16 strontium-doped crystals, each with its substitution energy, distance to the site's neighbours and change in volume per atom. The numbers come from my PET-MAD-S 1.6 calculations in UPET.

| crystal | crystal structure | defect | substitution energy (eV) | mean distance to neighbours (Å) | change in volume (%) |
|---|---|---|---|---|---|
| KAu5 | P6/mmm | Sr-doped, cell of 36 atoms | -1.54 | 3.53 | -0.18 |
| Cs2SeBr6 | Fm-3m | Sr-doped, cell of 36 atoms | -1.50 | 3.67 | -1.51 |
| BaCaNb2O6 | P4mm | Sr-doped, cell of 40 atoms | -0.61 | 2.77 | 0.11 |
| K4BrCl3 | R-3m | Sr-doped, +1% biaxial strain in the (0001) plane, cell of 32 atoms | -0.50 | 2.93 | -0.50 |
| WN | WC type | Sr-doped, cell of 36 atoms | -0.45 | 2.42 | 4.54 |
| BaPd2As2 | I4/mmm | Sr-doped, cell of 25 atoms | 0.00 | 3.47 | -1.48 |
| BaAlSi | P-6m2 | Sr-doped, cell of 24 atoms | 0.06 | 3.55 | -1.12 |
| BaSi2 | P4_332 | Sr-doped, cell of 24 atoms | 0.09 | 3.35 | -1.00 |
| LaB6 | Pm-3m | Sr-doped, cell of 56 atoms | 0.21 | 3.07 | 0.18 |
| LaAlTe3 | I-4m2 | Sr-doped, cell of 25 atoms | 0.41 | 3.23 | 0.18 |
| La2CuSi3 | P-6m2 | Sr-doped, cell of 24 atoms | 0.84 | 3.26 | 0.68 |
| LaAs | rock salt | Sr-doped, cell of 54 atoms | 1.03 | 3.15 | 0.24 |
| LaP | rock salt | Sr-doped, cell of 32 atoms | 1.24 | 3.08 | 0.36 |
| MoN | P6_3/mmc | Sr-doped, cell of 32 atoms | 1.46 | 2.40 | 3.55 |
| MoP | WC type | Sr-doped, cell of 36 atoms | 2.91 | 2.65 | 3.45 |
| LaTi2O6 | I-42m | Sr-doped, cell of 36 atoms | 3.74 | 2.78 | 0.45 |

The distance to the site's neighbours ranges from 2.40 Å for Sr-doped MoN to 3.67 Å for Sr-doped Cs2SeBr6. A larger change in volume per atom tends to go with a smaller distance to the site's neighbours, though not in every case. Compare Sr-doped La2CuSi3 and Sr-doped BaCaNb2O6. The change in volume per atom of Sr-doped La2CuSi3 is larger (0.68 % against 0.11 %), but its distance to the site's neighbours, 3.26 Å, is larger than that of Sr-doped BaCaNb2O6, 2.77 Å. The tendency fails likewise for Sr-doped LaAlTe3 and Sr-doped K4BrCl3. Of the two, Sr-doped LaAlTe3 has the larger change in volume per atom (0.18 % versus -0.50 %), but its distance to the site's neighbours is larger, at 3.23 Å versus 2.93 Å. Crystals that contain silicon (3 of them) show a mean distance to the site's neighbours of 3.39 Å. The others show 3.01 Å. Neutral defects only. Each energy is for atoms exchanged with the pure elements.